The following table contains calculated values of the effective hole mass, band gap and effective electron mass for 8 crystals that contain strontium. The calculations were carried out in VASP with r2SCAN.

| crystal | structure | hole mass (mₑ) | band gap (eV) | electron mass (mₑ) |
|---|---|---|---|---|
| Sr3SnTe4 | Pm-3m | 0.1 | 0.86 | 0.13 |
| BaSr2Ti2SnO9 | P3m1 | 1.1 | 2.93 | 1.31 |
| Sr2Hf2TeO5 | I422 | 0.4 | 2.17 | 0.64 |
| Sr2SnO4 | Cmce | 2.2 | 3.62 | 0.39 |
| SrHfAl2O6 | P4/mmm | 0.9 | 2.56 | 0.59 |
| Ba3SrCa2O6 | P-62m | 1.0 | 3.14 | 0.66 |
| SrMgO2 | Cmcm | 1.3 | 4.38 | 0.37 |
| BaSr2Hf3O9 | P4/mmm | 1.3 | 4.25 | 0.49 |

The largest band gap in the table is found for SrMgO2 (4.38 eV), the smallest for Sr3SnTe4 (0.86 eV). As a rule, the crystals with the larger band gap are also those with the larger effective hole mass. This does not hold for SrMgO2 and Sr2SnO4. The band gap of SrMgO2 is larger (4.38 eV against 3.62 eV), but its effective hole mass is smaller (1.3 mₑ against 2.2 mₑ).